Here are calculated values for 15 crystals of space group P3m1, covering estimated Vickers hardness, longitudinal speed of sound and elastic constant C13, obtained with r2SCAN using the unnamed code. The mean atomic mass does not depend on the calculations at all, as it is fixed by the formula.

\begin{tabular}{lrrrr}
\hline
crystal & estimated Vickers hardness (GPa) & longitudinal speed of sound (km/s) & mean atomic mass (u) & C13 (GPa) \\
\hline
SiSn7 & 4 & 3.9 & 107.38 & 21.61 \\
Ga4SbAs2P & 6 & 4.9 & 72.68 & 27.24 \\
Si7Ge5 & 10 & 6.8 & 46.65 & 27.29 \\
GaIn5SbAs5 & 4 & 4.1 & 95.02 & 28.89 \\
Ga3InAs4 & 6 & 4.7 & 77.96 & 29.27 \\
Al2SbAs & 6 & 5.3 & 62.66 & 29.31 \\
GaAlAs2 & 7 & 5.5 & 61.64 & 31.51 \\
GaIn2As3 & 5 & 4.4 & 87.35 & 32.81 \\
Ga2InAs2P & 6 & 4.9 & 72.51 & 34.97 \\
Ga2AsP & 8 & 5.6 & 61.34 & 35.40 \\
Al2AsP & 7 & 6.9 & 39.96 & 38.98 \\
Si5Ge & 10 & 8.0 & 35.51 & 39.35 \\
AlIn3P3N & 6 & 5.4 & 59.80 & 48.30 \\
AlGa3In2N6 & 13 & 6.9 & 45.82 & 98.31 \\
Al2GaN3 & 19 & 9.4 & 27.62 & 100.77 \\
\hline
\end{tabular}

There is a general tendency for the elastic constant C13 to be lower where the mean atomic mass is higher, with some exceptions. One pair that goes against the trend is GaIn2As3 and Si7Ge5. The mean atomic mass is 87.35 u for GaIn2As3 and 46.65 u for Si7Ge5, while the elastic constant C13 is 32.81 GPa and 27.29 GPa, so the elastic constant C13 of GaIn2As3 is higher despite its higher mean atomic mass. Of all the entries, Al2GaN3 shows the highest elastic constant C13 (100.77 GPa) and SiSn7 the lowest (21.61 GPa).